The maximum zone-centre phonon frequency without LO shift and lattice parameter a of crystals of space group P3m1 that contain sulfur

This table gives the maximum zone-centre phonon frequency without LO shift and lattice parameter a for 8 crystals of space group P3m1 that contain sulfur. The values come from calculations with LDA, done in CP2K 2026.2.

```
crystal,"max. phonon at Γ, no LO shift (cm⁻¹)",a (Å)
TiSeS,362.00,3.38
Al4TeSeS2,469.21,3.70
Al4Te2SeS,454.10,3.84
Ga4Te2SeS,302.62,3.86
ZnCdHgS3,335.60,3.98
In4Te2SeS,234.05,4.10
ZnHgTeS,302.18,4.12
Hg2PbTe2S,168.80,4.39
```

Crystals with a higher maximum zone-centre phonon frequency without LO shift mostly have a smaller lattice parameter a. There are exceptions. The tendency fails for Al4TeSeS2 and TiSeS. Of the two, Al4TeSeS2 has the higher maximum zone-centre phonon frequency without LO shift, with 469.21 cm⁻¹ against 362.00 cm⁻¹. But the lattice parameter a of Al4TeSeS2 is larger: 3.70 Å against 3.38 Å. Not every crystal here has been made. Calculations of this kind cannot tell whether it can be. Some are known only on paper.